The following table collects the maximum shift of a host atom and maximum gap near the Fermi level for 10 point defects in crystals that contain gallium. Every entry comes from a calculation with PBE in GPAW.

```
crystal     crystal structure                                               defect  max. shift of a host atom (Å)  max. gap near the Fermi level (eV)
Ga2SeS                      –            Se-on-S antisite, sheet, cell of 36 atoms                            0.0                               2.050
Ga2CdS4                   I-4           Ga vacancy (site 2 of 2), cell of 34 atoms                            0.1                               1.600
ScGaS3                      –           Sc-on-Ga antisite, sheet, cell of 35 atoms                            0.2                               1.228
AlGaH6                   Imma  H vacancy (next to 1 Al and 1 Ga), cell of 31 atoms                            0.2                               0.943
Ga2S3                      Cc                    Li interstitial, cell of 31 atoms                            0.2                               1.495
AlGa2As3                 Imm2                    Ga interstitial, cell of 31 atoms                            0.2                               0.628
AlGaAg2Te4                I-4           Ag vacancy (site 2 of 2), cell of 31 atoms                            0.2                               0.764
AlGa4As5                   Cm           As vacancy (site 2 of 5), cell of 29 atoms                            0.6                               0.497
LiGaSe2                   R3m                    Se interstitial, cell of 29 atoms                            1.1                               0.358
Ga7Te10                   R32           Te vacancy (site 1 of 5), cell of 33 atoms                            1.3                               0.583
```

Now compare maximum gap near the Fermi level with maximum shift of a host atom. On the whole, the crystals with a larger maximum gap near the Fermi level are the ones whose maximum shift of a host atom is smaller. An exception appears with the Te vacancy in Ga7Te10 and the As vacancy in AlGa4As5. Although the Te vacancy in Ga7Te10 has the larger maximum gap near the Fermi level (0.583 eV against 0.497 eV), its maximum shift of a host atom of 1.3 Å is larger than the 0.6 Å of the As vacancy in AlGa4As5. The 4 crystals that contain sulfur have a mean maximum gap near the Fermi level of 1.593 eV. For the others, the mean is 0.629 eV. If we sort by maximum gap near the Fermi level, the Se-on-S antisite in Ga2SeS comes out on top with 2.050 eV and the Se interstitial in LiGaSe2 ends up last with 0.358 eV.